# A computational survey of mean nearest-neighbour distance and surface energy in films with (100) faces

The following table summarizes calculated mean nearest-neighbour distance and surface energy for 21 films with (100) faces. The calculations employed PBEsol as implemented in GPAW.

| crystal | crystal structure | film | mean nearest-neighbour distance (Å) | surface energy (J/m²) |
|---|---|---|---|---|
| TaNbP2(100) | Imm2 | 9.9 Å | 2.4656 | 3.03 |
| HfCo2Si2(100) | I4/mmm | 5.5 Å | 2.3161 | 2.86 |
| TiSi(100) | Pnma | 6.5 Å | 2.4310 | 2.56 |
| TiSi2(100) | Fddd | 6.0 Å | 2.4812 | 2.38 |
| RhGe(100) | Pnma | 5.7 Å | 2.4267 | 2.24 |
| CoIrGe2(100) | P2_1 | 14.2 Å | 2.3804 | 1.79 |
| TaGa3(100) | I4/mmm | 5.7 Å | 2.6922 | 1.77 |
| Au3Pd2(100) | C2/m | 12.1 Å | 2.7619 | 1.56 |
| Al2Cu(100) | C2/m | 11.9 Å | 2.5516 | 1.24 |
| Ti2SiGe(100) | C2/m | 4.4 Å | 2.6097 | 1.13 |
| KLaTiO4(100) | P4/nmm | 5.7 Å | 2.0875 | 0.95 |
| TiSiO4(100) | Cmmm | 12.5 Å | 1.7852 | 0.79 |
| LiGaS2(100) | Pna2_1 | 9.8 Å | 2.2634 | 0.55 |
| CuSe2(100) | Pnnm | 12.5 Å | 2.3870 | 0.53 |
| YClO(100) | P4/nmm | 3.9 Å | 2.3644 | 0.43 |
| BaTe3(100) | P-42_1m | 4.0 Å | 3.1319 | 0.39 |
| CuAgAs2S2(100) | Pmn2_1 | 3.8 Å | 2.2524 | 0.37 |
| LiAlBr4(100) | Cmmm | 8.4 Å | 2.4155 | 0.36 |
| Ag2SnTe3(100) | Imm2 | 9.1 Å | 2.7153 | 0.28 |
| BaAl2Te4(100) | I422 | 8.5 Å | 2.7536 | 0.22 |
| CsAuBr3(100) | I4/mmm | 7.6 Å | 2.7113 | 0.13 |

The present results reveal no clear association between surface energy and mean nearest-neighbour distance. Of all entries, BaTe3(100) shows the largest mean nearest-neighbour distance, 3.1319 Å, whereas the mean nearest-neighbour distance of TiSiO4(100), 1.7852 Å, is the smallest.